Below are calculated values of the electron affinity, ionisation energy and mean nearest-neighbour distance for 15 single layers. The method is r2SCAN, and the program is GPAW.

```
crystal     electron affinity (eV)  ionisation energy (eV)  mean nearest-neighbour distance (Å)
ZrI2                          3.81                     4.3                               2.9473
Sb                            3.55                     5.1                               2.8595
GaAs                          4.76                     5.4                               2.3366
Mo2TeSe2S                     3.98                     5.4                               2.5041
GeAs                          3.70                     5.5                               2.4463
Pt2SnTe4S2                    4.27                     5.6                               2.5535
Sc2Te2Se                      4.93                     5.7                               2.8338
Pt2SnSe6                      4.50                     5.8                               2.5320
HfMoSnS6                      5.65                     5.9                               2.4658
GeSn2Se6                      5.48                     6.2                               2.6314
Pt2SnSe4S2                    4.35                     6.3                               2.4685
Ti2Se3S                       5.70                     6.6                               2.5062
GaSBr                         4.83                     6.7                               2.4530
TiSeS                         5.80                     6.7                               2.4652
PtSn3S8                       5.02                     6.8                               2.4726
```

In most cases, a larger electron affinity goes with a higher ionisation energy. Compare Sc2Te2Se with Pt2SnSe4S2. The electron affinity is larger for Sc2Te2Se (4.93 eV) than for Pt2SnSe4S2 (4.35 eV). Still, the ionisation energy of Sc2Te2Se is lower, at 5.7 eV against 6.3 eV. HfMoSnS6 and GaSBr also depart from the trend. With 5.65 eV, HfMoSnS6 has a larger electron affinity than GaSBr, which has 4.83 eV. The ionisation energy of HfMoSnS6 (5.9 eV) is still lower than the ionisation energy of GaSBr (6.7 eV).